# Calculated substitution energy and maximum gap near the Fermi level of point defects in crystals that contain germanium

I've put the substitution energy and maximum gap near the Fermi level of 12 point defects in crystals that contain germanium into the table below. The figures come from PBEsol calculations run in VASP 6.6.1.

\begin{tabular}{lrrrr}
\hline
crystal & crystal structure & defect & substitution energy (eV) & max. gap near the Fermi level (eV) \\
\hline
GeP & – & Si-doped, sheet, cell of 36 atoms & -0.308 & 1.595 \\
GeSn3O8 & Immm & N-doped, cell of 24 atoms & 4.398 & 0.609 \\
Zn2SiGeP4 & I-4 & B-doped, cell of 32 atoms & 1.164 & 0.990 \\
Si3Ge3N8 & R3 & B-doped, cell of 28 atoms & 2.739 & 3.059 \\
GeSnO4 & Cmmm & In-doped, cell of 24 atoms & 2.219 & 1.076 \\
Mg2SiGeN4 & P2\_1 & O-doped, cell of 32 atoms & -0.441 & 2.861 \\
SiGeSn2O8 & P2 & Al-doped, cell of 48 atoms & -1.606 & 2.127 \\
CdGeO3 & R-3c & Ga-doped, cell of 40 atoms & 0.979 & 1.242 \\
CsGeBr3 & R3m & Al-doped, cell of 35 atoms & -0.433 & 1.244 \\
GeO2 & Pnnm & N-doped, −1\% biaxial strain in the (100) plane, cell of 24 atoms & 4.343 & 0.859 \\
Ge3N4 & P6\_3/m & Pt-doped, cell of 28 atoms & 4.850 & 0.434 \\
In2Ge2O7 & C2/m & Si-doped, cell of 33 atoms & -3.403 & 2.165 \\
\hline
\end{tabular}

The maximum gap near the Fermi level is largest for B-doped Si3Ge3N8, at 3.059 eV, and smallest for Pt-doped Ge3N4, at 0.434 eV. On the whole, crystals with a higher substitution energy have a smaller maximum gap near the Fermi level, though not without exceptions. There are exceptions, such as B-doped Si3Ge3N8 compared with Al-doped CsGeBr3. The substitution energy is higher for B-doped Si3Ge3N8, at 2.739 eV rather than -0.433 eV, and yet the maximum gap near the Fermi level is larger, at 3.059 eV rather than 1.244 eV. Averaged over the 4 crystals that contain silicon, the maximum gap near the Fermi level is 2.259 eV. For the others it is 1.153 eV. Compare O-doped Mg2SiGeN4 and Al-doped CsGeBr3: nearly equal in substitution energy (-0.441 eV, -0.433 eV), yet clearly apart in maximum gap near the Fermi level (2.861 eV, 1.244 eV).

These are neutral defects, and the energies are for atoms swapped with the pure elements.